For 6 crystals that contain bismuth, the band gaps given below were calculated with PBE+D4, using CP2K. The crystal structures were relaxed beforehand with PBEsol, a different method from the one used for these values. Values of the mean atomic mass were not calculated but follow from the composition stated in the formula. As a rule, band gaps obtained with PBE+D4 fall below the measured ones.

```
crystal   structure  band gap (eV)  mean atomic mass (u)
Ga3Bi2As       Imm2          0.000                 117.0
BiSbTe3          Cc          0.000                 142.7
Ba2ZnBi2       Ibam          0.000                 151.6
BiSbSe3          Cc          0.265                 113.5
BiSbS3           Cc          0.522                  85.4
AlBiO3          R3c          2.827                  56.8
```

Moving one element down its group gives the series BiSbS3 0.522 eV, BiSbSe3 0.265 eV, BiSbTe3 0.000 eV, along which the band gap falls throughout. In general, the mean atomic mass is lower where the band gap is larger.